Fermi velocity and density of states near the Fermi level of crystals of the CdI2 type

The table lists the Fermi velocity and density of states near the Fermi level of 8 crystals of the CdI2 type, calculated with LDA (VWN) in FLEUR MaX-R8.1. All structures used here had previously been relaxed with r2SCAN+D3(BJ). The mean atomic mass depends only on the formula and is therefore not a calculated result.

| crystal | mean Fermi velocity (×10⁵ m/s) | DOS within 0.2 eV of the Fermi level (states/eV per atom) | mean atomic mass (u) |
|---|---|---|---|
| TiS2 | 2.88 | 0.18 | 37 |
| HfTe2 | 4.28 | 0.28 | 145 |
| TiSe2 | 3.64 | 0.34 | 69 |
| TiTe2 | 3.98 | 0.52 | 101 |
| TaS2 | 5.06 | 0.53 | 82 |
| IrTe2 | 5.70 | 0.59 | 149 |
| VS2 | 3.14 | 0.73 | 38 |
| CoO2 | 1.59 | 0.93 | 30 |

The Fermi velocity is highest for IrTe2 (5.70 ×10⁵ m/s) and lowest for CoO2 (1.59 ×10⁵ m/s). Crystals with a higher mean atomic mass mostly also have a higher Fermi velocity. This does not hold for HfTe2 and TaS2: HfTe2 has the higher mean atomic mass of the two, 145 u compared with 82 u, while its Fermi velocity of 4.28 ×10⁵ m/s is lower than the 5.06 ×10⁵ m/s of TaS2.